Density of states near the Fermi level, defect formation energy and maximum shift of a host atom of point defects in crystals that contain palladium

This table lists the density of states near the Fermi level, defect formation energy and maximum shift of a host atom of 13 point defects in crystals that contain palladium. The values were calculated with PBEsol in the unnamed code.

```
crystal     crystal structure                                                             defect  DOS within 0.4 eV of the Fermi level (states/eV per atom)  defect formation energy (eV)  max. shift of a host atom (Å)
NbCuPd6                P4/mmm                                Cu-on-Nb antisite, cell of 32 atoms                                                       0.89                          2.18                           0.01
Pd4Mo                    R-3m                                Pd-on-Mo antisite, cell of 35 atoms                                                       1.14                         −0.59                           0.04
Fe2CoNi4Pd               Pmmm                         Ni vacancy (site 1 of 3), cell of 31 atoms                                                       0.84                          1.97                           0.05
LaScPd6                P4/mmm                                       La vacancy, cell of 31 atoms                                                       0.69                          5.05                           0.17
CuPd2Sn                  Pmmm  Sn-on-Cu antisite (next to 2 Cu, 6 Pd and 4 Sn), cell of 32 atoms                                                       0.48                          0.67                           0.18
PdTe                NiAs type                                  Pd interstitial, cell of 33 atoms                                                       0.49                          0.65                           0.19
NiPdGe                 Pmn2_1                         Pd vacancy (site 2 of 2), cell of 23 atoms                                                       0.43                          0.94                           0.27
NiPd2RuGe2              P-4m2                                       Ge vacancy, cell of 23 atoms                                                       0.71                          2.96                           0.47
Y3Pd4                     R-3                                 Pd-on-Y antisite, cell of 28 atoms                                                       0.48                          3.14                           0.47
Pd2Si                    Pnma                                Pd-on-Si antisite, cell of 24 atoms                                                       0.33                          0.52                           0.48
PdPt3Si4                   Pm                                   N interstitial, cell of 33 atoms                                                       0.22                          1.21                           0.61
LaGa3Pd2               P6/mmm                                  Ga interstitial, cell of 37 atoms                                                       0.38                          1.32                           1.17
Mg4Pd3                    R-3               Mg vacancy (next to 2 Mg and 6 Pd), cell of 27 atoms                                                       0.40                         −0.86                           2.45
```

Among these crystals, the maximum shift of a host atom is largest for the Mg vacancy in Mg4Pd3, with 2.45 Å. It is smallest for the Cu-on-Nb antisite in NbCuPd6, with 0.01 Å. In most cases, a larger maximum shift of a host atom goes with a lower density of states near the Fermi level. The trend does not hold for the Ge vacancy in NiPd2RuGe2 and the Sn-on-Cu antisite in CuPd2Sn. The Ge vacancy in NiPd2RuGe2 has a maximum shift of a host atom of 0.47 Å, while the Sn-on-Cu antisite in CuPd2Sn has 0.18 Å. However, the Ge vacancy in NiPd2RuGe2 has a density of states near the Fermi level of 0.71 states/eV per atom, which is higher than the 0.48 states/eV per atom of the Sn-on-Cu antisite in CuPd2Sn.